### Ionisation energy and band gap of films that contain silicon

The table lists the ionisation energy and band gap of 8 films that contain silicon, calculated with LDA in SIESTA 5.4.2. The crystal structures were relaxed beforehand with r2SCAN, a different method from the one used for these values.

| crystal | crystal structure | film | ionisation energy (eV) | band gap (eV) |
|---|---|---|---|---|
| SiO2(100) | rutile | 6.3 Å | 8.95 | 4.7 |
| SnSiO4(110) | C222_1 | 15.4 Å | 8.53 | 2.5 |
| Zn2SiO4(010) | Pbam | 9.4 Å | 5.78 | 2.3 |
| Si3Sn(001) | Cmcm | 6.0 Å, H-capped | 4.88 | 1.4 |
| CuSiAsS(11-20) | R3m | 3.8 Å | 5.55 | 1.3 |
| SiGe(10-10) | wurtzite | 6.8 Å, H-capped | 4.62 | 1.1 |
| SiC(100) | C2/m | 14.9 Å | 4.37 | 0.6 |
| Si5Sn(010) | Imm2 | 11.9 Å, H-capped | 4.35 | 0.6 |

In most cases, a crystal with a larger band gap also has a higher ionisation energy. The tendency does not hold for Si3Sn(001) and CuSiAsS(11-20): Si3Sn(001) has the larger band gap, 1.4 eV against 1.3 eV, but a lower ionisation energy, 4.88 eV against 5.55 eV. Averaged over the 3 crystals that contain oxygen, the band gap is 3.2 eV, compared with 1.0 eV for the rest.